**Calculated density and volume per atom of crystals of two elements**

Here are 12 crystals of two elements, each with its density and volume per atom as calculated using vdW-DF-C09 in SIESTA 5.4.2.

```
crystal,structure,density (g/cm³),volume per atom (Å³)
ScAl3,Cu3Au type,3.04,17.20
BeSe,zinc blende,4.24,17.24
MgAu,CsCl type,10.47,17.55
BaH2,Pnma,4.32,17.86
TaS4,P4/mcc,5.65,18.17
Ta3Sn,Pm-3n,14.95,18.37
HfS2,P6_3/mmc,6.36,21.11
Hg2O,Pn-3m,10.41,22.17
CdCl2,CdI2 type,4.23,23.98
GeS,zinc blende,3.12,27.86
TaTe4,P4/mcc,7.96,28.86
CdTe,zinc blende,5.77,34.54
```

The volume per atom and the density show no clear relation to each other here. Mean atomic mass divided by volume per atom gives the density. Working in u and Å³, the ratio needs multiplying by 1.6605 to come out in g/cm³. Although TaS4 and Ta3Sn barely differ in volume per atom (18.17 Å³ and 18.37 Å³), their density is clearly different (5.65 g/cm³ and 14.95 g/cm³). Of all the crystals here, CdTe has the largest volume per atom, at 34.54 Å³, and ScAl3 the smallest volume per atom, at 17.20 Å³.